For 12 crystals of space group P4/mmm, we report the density and volume per atom as obtained from calculations with PBE, run in GPAW. The mean atomic mass listed here follows from the formula and is therefore independent of the calculations.

```
crystal	density (g/cm³)	mean atomic mass (u)	volume per atom (Å³)
Nb2SiN	6.8	57.0	13.995
Al3NiAg2	6.5	59.2	15.112
Fe5Co3Pt2	11.2	84.6	12.598
K2FeCuF6	3.5	31.2	14.737
TiNbAl2Co4	6.9	53.8	12.859
GaCuSe2	6.4	72.8	18.845
GaNi6Ge	8.9	61.8	11.490
Li2AlPb	5.4	62.0	19.226
HfZn5Ni	8.4	80.6	15.863
Hf2SN	11.5	100.8	14.605
Rb2ScAgBr6	3.9	80.3	34.282
Rb2AgBiCl6	3.5	70.0	33.480
```

Although the volume per atom of K2FeCuF6 is close to that of Hf2SN, at 14.737 Å³ compared with 14.605 Å³, the two crystals have clearly different densities, 3.5 g/cm³ for K2FeCuF6 and 11.5 g/cm³ for Hf2SN. Across the table, crystals with a larger volume per atom tend to have a lower density, although the trend is not strict. An example that runs the other way is GaCuSe2, whose volume per atom of 18.845 Å³ is larger than the 14.737 Å³ of K2FeCuF6, while its density, 6.4 g/cm³, is higher than the 3.5 g/cm³ found for K2FeCuF6. The atoms of GaCuSe2 are heavier on average than those of K2FeCuF6, at 72.8 u against 31.2 u. This is the entire reason why GaCuSe2 is the denser crystal even though its volume per atom is larger, because density is the mean atomic mass divided by the volume per atom. Splitting the table into the 3 crystals that contain silver and all others gives mean densities of 4.6 g/cm³ and 7.7 g/cm³, respectively.